The table below gives the minimum optical phonon frequency and minimum direct gap for 8 crystals that contain oxygen. All numbers come from PBEsol calculations run in VASP.

```
crystal	structure	min. optical phonon at Γ (cm⁻¹)	minimum direct gap (eV)
BaSrHf2O6	Imm2	18.33	3.931
LiNbO3	R3m	141.98	3.646
Rb2Al2Sb2O7	P-3m1	39.06	3.595
ScGaO3	R-3c	-103.71	3.129
HfCdO3	R3c	81.38	2.420
SnSiO4	P321	-72.00	2.231
TiC3O8	Cmmm	-721.69	1.259
MgZn3O4	Pmm2	92.07	1.136
```

In this table, the minimum optical phonon frequency and the minimum direct gap are not clearly related. Among these crystals, the minimum optical phonon frequency is highest for LiNbO3, with 141.98 cm⁻¹. It is lowest for TiC3O8, with -721.69 cm⁻¹. The phonon frequencies are collected in the table. A frequency below zero in the table is really an imaginary frequency. It tells us that this form of the structure is not stable.